Table of formation energies for crystals of space group C2/m

For 15 crystals of space group C2/m, we worked out the formation energies. The method was r2SCAN, and the program was GPAW. The table shows the values. The column with the mean atomic mass needs no calculation. The formula is enough to find it.

```
crystal        mean atomic mass (u)  formation energy (eV/atom)
ZrTi2MoSi4                       49                      −0.551
TaW2Mo                          161                      −0.085
Co2NiPtGe8                       79                      −0.127
HfTi3C4                          46                      −1.014
Ta2S5                            75                      −0.852
NbAl6W                           55                      −0.312
GaBiTe3                         132                      −0.003
VMnAlB2                          31                      −0.492
LaCO                             56                      −2.159
Ta2NbAl9                         58                      −0.413
GeSnBi2Sb2Te8                   134                      −0.003
GeSn                             96                       0.251
YScInN3                          48                      −1.322
NbP2                             52                      −0.780
Hf2Ti3NbC6                       55                      −0.998
```

Of all the crystals, GeSn has the highest formation energy (0.251 eV/atom). LaCO has the lowest formation energy (−2.159 eV/atom). There is a trend in the table. Crystals with a higher formation energy tend to have a higher mean atomic mass. Compare VMnAlB2 with LaCO. The formation energy is higher for VMnAlB2 (−0.492 eV/atom) than for LaCO (−2.159 eV/atom). But the mean atomic mass of VMnAlB2 (31 u) is lower than that of LaCO (56 u). The same happens with NbAl6W and Ta2S5. NbAl6W has a higher formation energy than Ta2S5, −0.312 eV/atom compared with −0.852 eV/atom. Its mean atomic mass is lower, though: 55 u compared with 75 u. Taking only the 3 crystals that contain carbon, the mean formation energy is −1.390 eV/atom. Taking all the others, it is −0.391 eV/atom.